# Density of states near the Fermi level, formation energy, density and mean nearest-neighbour distance of crystals of space group P-3m1 that contain hydrogen

The density of states near the Fermi level, formation energy, density and mean nearest-neighbour distance given below for 6 crystals of space group P-3m1 that contain hydrogen were obtained from PBEsol calculations performed with VASP 6.6.1.

| crystal | DOS within 0.2 eV of the Fermi level (states/eV per atom) | formation energy (eV/atom) | density (g/cm³) | mean nearest-neighbour distance (Å) |
|---|---|---|---|---|
| SrGa2H2 | 0.048 | −0.47 | 5.057 | 1.864 |
| Ga2PbH2 | 0.135 | 0.17 | 7.713 | 1.869 |
| BaGa2H2 | 0.052 | −0.51 | 5.568 | 1.879 |
| SrAl2H2 | 0.057 | −0.33 | 2.979 | 1.909 |
| KErH2 | 1.675 | −0.23 | 4.364 | 2.542 |
| KPrH2 | 1.917 | −0.18 | 4.329 | 2.542 |

Across the table, the formation energy is highest for Ga2PbH2 (0.17 eV/atom) and lowest for BaGa2H2 (−0.51 eV/atom). Crystals with a higher formation energy generally also have a higher density of states near the Fermi level, although the trend is not without exceptions. A comparison of SrGa2H2 and BaGa2H2 runs against this tendency. SrGa2H2 has the higher formation energy of the two (−0.47 eV/atom against −0.51 eV/atom), while its density of states near the Fermi level (0.048 states/eV per atom) is lower than that of BaGa2H2 (0.052 states/eV per atom).